### Minimum direct gaps of crystals of space group R-3m

Minimum direct gaps of 11 crystals of space group R-3m, from HSEsol calculations in VASP 6.6.1. Crystal structures relaxed with PBE before these calculations. The mean atomic mass is not a calculated result. It follows from the formula.

| crystal | minimum direct gap (eV) | mean atomic mass (u) |
|---|---|---|
| HgPbS2 | 1.324 | 118.0 |
| Pb2TeSe | 1.000 | 155.2 |
| LiScF4 | 8.323 | 21.3 |
| CsNaF2 | 7.283 | 48.5 |
| AlAgO2 | 4.408 | 41.7 |
| AgBiO2 | 3.033 | 87.2 |
| NaInO2 | 2.152 | 42.5 |
| InAgO2 | 2.281 | 63.7 |
| PbSnS2 | 0.291 | 97.5 |
| ZnPbS2 | 1.433 | 84.2 |
| GeC | 2.402 | 42.3 |

Mostly, a crystal with a higher mean atomic mass has a smaller minimum direct gap. AgBiO2 and NaInO2 go against this. AgBiO2 has the higher mean atomic mass (87.2 u against 42.5 u) but a larger minimum direct gap (3.033 eV against 2.152 eV). Likewise, CsNaF2 has a higher mean atomic mass than GeC (48.5 u against 42.3 u) but a larger minimum direct gap (7.283 eV against 2.402 eV). For the 4 crystals that contain lead, the mean minimum direct gap is 1.012 eV, compared with 4.269 eV for the rest. Minimum direct gap is largest for LiScF4 (8.323 eV) and smallest for PbSnS2 (0.291 eV).